This section reports mean nearest-neighbour distance, band gap and density of 7 crystals of space group Pmn2_1, computed with PBE+D3(BJ) in Quantum ESPRESSO. The column of mean atomic mass is included for reference and is determined by composition alone.

| crystal | mean nearest-neighbour distance (Å) | band gap (eV) | density (g/cm³) | mean atomic mass (u) |
|---|---|---|---|---|
| SnO | 2.158 | 1.3 | 6.0 | 67.35 |
| Bi2S2ICl | 2.775 | 1.7 | 6.5 | 107.40 |
| In2PBr | 2.662 | 0.3 | 4.8 | 85.13 |
| GaAlN2 | 1.904 | 2.9 | 4.7 | 31.18 |
| Al2PCl | 2.252 | 0.7 | 2.1 | 30.10 |
| Sn2BrN | 2.386 | 0.3 | 6.0 | 82.83 |
| InAlN2 | 1.948 | 1.1 | 5.5 | 42.45 |

The mean nearest-neighbour distance ranges from 1.904 Å for GaAlN2 to 2.775 Å for Bi2S2ICl. The mean atomic mass and the mean nearest-neighbour distance broadly rise together: a higher mean atomic mass usually comes with a larger mean nearest-neighbour distance. The tendency does not hold for InAlN2 compared with Al2PCl. With a higher mean atomic mass (42.45 u, against 30.10 u for Al2PCl), InAlN2 has a smaller mean nearest-neighbour distance, 1.948 Å against 2.252 Å.